## The maximum atomic spin moments of crystals of four elements

The following data cover 18 crystals of four elements. Their maximum atomic spin moments were calculated with PBE, using GPAW 26.7.0. The structures used had previously been relaxed with rev-vdW-DF2. The mean atomic mass requires no calculation, being determined by the formula.

| crystal | structure | max. spin moment of an atom (μB) | mean atomic mass (u) |
|---|---|---|---|
| MnNiP2S6 | C2 | 4.01 | 37 |
| FeCuSO | P4/nmm | 3.38 | 42 |
| CuGe2SnO5 | P3m1 | 0.11 | 45 |
| CuGe2Sn3O6 | P4mm | 0.08 | 55 |
| Zr2HfVS8 | P3m1 | 1.15 | 56 |
| Ti2VMoSe8 | P2/m | 0.94 | 73 |
| V2Mo2Se7S | P3m1 | 0.85 | 73 |
| TiMo3Te3S5 | P3m1 | 0.00 | 73 |
| PtReSnS6 | P3m1 | 0.74 | 77 |
| CuGe2Pb3O6 | P4mm | 0.07 | 77 |
| Cr2TeI2O | Pmm2 | 3.14 | 84 |
| VMoTeSe3 | P3m1 | 0.77 | 85 |
| VWTe2S2 | P-6m2 | 0.68 | 92 |
| VPt3Se7S | P3m1 | 1.50 | 102 |
| ReSnTe2S2 | P-6m2 | 0.00 | 104 |
| VWTe3Se | P3m1 | 0.83 | 116 |
| V2WMoTe8 | P3m1 | 0.79 | 117 |
| Zr2HfVTe8 | P3m1 | 1.45 | 119 |

The mean atomic mass of Cr2TeI2O, 84 u, is close to that of VMoTeSe3, 85 u. Their maximum atomic spin moments, however, are 3.14 μB and 0.77 μB. In this table the mean atomic mass and the maximum atomic spin moment show no clear relation. For the 3 crystals that contain germanium, the maximum atomic spin moment averages 0.09 μB. The remaining entries average 1.35 μB.